Consider the 17 crystals of space group Pm in the table below, whose mean nearest-neighbour distance and Young's modulus have been obtained from PET-OMAD-S calculations run in UPET. Whether every crystal in the list can be made is not something these calculations reveal, and some of them exist only on paper.

```
crystal        mean nearest-neighbour distance (Å)  Young's modulus (GPa)
Si7SnC8                                     1.8953                 365.41
B12Bi2SbAs3P6                               2.0289                 232.59
HfTa3Si4                                    2.5239                 229.89
Si4GeSnN8                                   1.7713                 205.24
Si12GeC3                                    2.1063                 134.81
TaNbW2S8                                    2.3873                 121.39
TaNbAs2                                     2.5086                 115.70
AlGa3SbAs2P                                 2.4295                  87.46
AlGaIn6P8                                   2.4735                  84.48
Al3GaSb2AsP                                 2.4665                  81.49
Al7InSb3As2P3                               2.4478                  81.02
GaIn3As2P2                                  2.4896                  75.37
Cd6Sn2TeSe7                                 2.8187                  67.42
Mg5Zn5Ag2                                   2.7582                  65.00
Cd3Pd3Bi2                                   2.8029                  54.10
KLaAl2As2                                   2.7423                  33.40
Sr6Ca5La3                                   3.8198                  18.92
```

Of all the crystals in the table, Sr6Ca5La3 has the largest mean nearest-neighbour distance, 3.8198 Å, and Si4GeSnN8 the smallest, 1.7713 Å. If we order the crystals by Young's modulus, the mean nearest-neighbour distance mostly decreases along the list, so a higher Young's modulus tends to come with a smaller mean nearest-neighbour distance. A case that runs against it is HfTa3Si4, whose Young's modulus of 229.89 GPa exceeds the 87.46 GPa of AlGa3SbAs2P, while its mean nearest-neighbour distance of 2.5239 Å is larger than the value for AlGa3SbAs2P, 2.4295 Å.